# Films that contain magnesium and their surface energy and mean nearest-neighbour distance

The table below lists surface energy and mean nearest-neighbour distance for 19 films that contain magnesium. All values are calculated, using PBE in the unnamed plane-wave code.

| crystal | crystal structure | film | surface energy (J/m²) | mean nearest-neighbour distance (Å) |
|---|---|---|---|---|
| MgCd4Te4S(010) | Cm | 6.9 Å | 0.25 | 2.6896 |
| MgSiP2(110) | I-42d | 12.2 Å | 0.78 | 2.3060 |
| Mg2Hg2SeS3(11-20) | R3m | 4.2 Å | 0.21 | 2.4083 |
| MgZn2Te3(11-20) | P3m1 | 6.7 Å | 0.27 | 2.6544 |
| Mg4Te3Se(11-20) | P3m1 | 11.3 Å | 0.28 | 2.6889 |
| MgCuO3(0001) | R-3 | 4.6 Å | 0.94 | 1.9320 |
| MgTiO3(11-20) | R-3 | 10.2 Å | 1.23 | 1.8936 |
| MgCd3O4(010) | Cm | 8.9 Å | 0.78 | 2.0660 |
| LaMg(110) | CsCl type | 14.0 Å | 0.80 | 3.3895 |
| MgHgS2(110) | P4/mmm | 13.6 Å | 0.23 | 2.6514 |
| LiMgP(10-10) | P-62m | 11.3 Å | 0.86 | 2.5301 |
| MgWO4(010) | P2/c | 5.8 Å | 0.43 | 1.8520 |
| CaMgGe(110) | half-Heusler | 19.2 Å | 0.70 | 2.8866 |
| MgSe(110) | rock salt | 11.7 Å | 0.68 | 2.6286 |
| Mg3ZnIn2(010) | P-62m | 5.0 Å | 0.56 | 2.9882 |
| MgTiTlAg(110) | F-43m | 12.0 Å | 0.79 | 2.8634 |
| Mg3Zn2O5(010) | Immm | 6.4 Å | 0.76 | 2.1212 |
| Mg2ZnHgO4(010) | Amm2 | 15.9 Å | 0.66 | 1.9947 |
| MgGeP2(010) | Pna2_1 | 8.2 Å | 0.58 | 2.3497 |

For surface energy, MgTiO3(11-20) is at the top with 1.23 J/m². Mg2Hg2SeS3(11-20) is at the bottom with 0.21 J/m². In this set, surface energy and mean nearest-neighbour distance look unrelated.

A similar mean nearest-neighbour distance doesn't mean a similar surface energy. MgZn2Te3(11-20) has 2.6544 Å and MgSe(110) has 2.6286 Å, yet their surface energies are 0.27 J/m² and 0.68 J/m². The mean surface energy is 0.23 J/m² for the 3 crystals that contain sulfur. For all others it is 0.69 J/m².